Below are 17 crystals that contain bromine. Their band gaps were calculated using HSEsol as implemented in the unnamed code. The geometries used here come from an earlier relaxation with PBE. Unlike the other columns, the mean atomic mass comes straight from the formula rather than from the calculations.

| crystal | structure | mean atomic mass (u) | band gap (eV) |
|---|---|---|---|
| Li2BrCl | R-3m | 32.3 | 6.1 |
| Li2BrCl | P-3m1 | 32.3 | 6.0 |
| LiBr | rock salt | 43.4 | 6.0 |
| Na4LiBr5 | I4/mmm | 49.8 | 5.1 |
| Mn2BrN | R-3m | 50.9 | 0.0 |
| Na3CuBr4 | P-43m | 56.5 | 3.4 |
| Rb2SnBr3Cl3 | Fmm2 | 70.6 | 2.7 |
| CsKPtBr3Cl3 | R3m | 79.2 | 2.7 |
| CsCu2Br3 | Cmcm | 83.3 | 3.2 |
| Rb2SnBr6 | Fm-3m | 85.5 | 2.3 |
| CuAg3Br4 | R-3m | 88.3 | 1.6 |
| Ca2BiBr | P-6m2 | 92.3 | 0.3 |
| Cs2SnBr6 | Fm-3m | 96.0 | 2.4 |
| Mn2BiBr | P-6m2 | 99.7 | 0.4 |
| SrHgPBr | Pmm2 | 99.8 | 1.3 |
| Cu2BiBr | P-6m2 | 104.0 | 0.0 |
| CsPbBr3 | cubic perovskite | 116.0 | 2.4 |

- Averaged over the 4 crystals that contain lithium, the band gap is 5.8 eV. For the others it is 1.7 eV.
- Crystals with a higher mean atomic mass tend to have a smaller band gap.
- Compare Cs2SnBr6 and Mn2BrN: 96.0 u against 50.9 u for the mean atomic mass, but 2.4 eV against 0.0 eV for the band gap, so the band gap of Cs2SnBr6 is larger despite its higher mean atomic mass.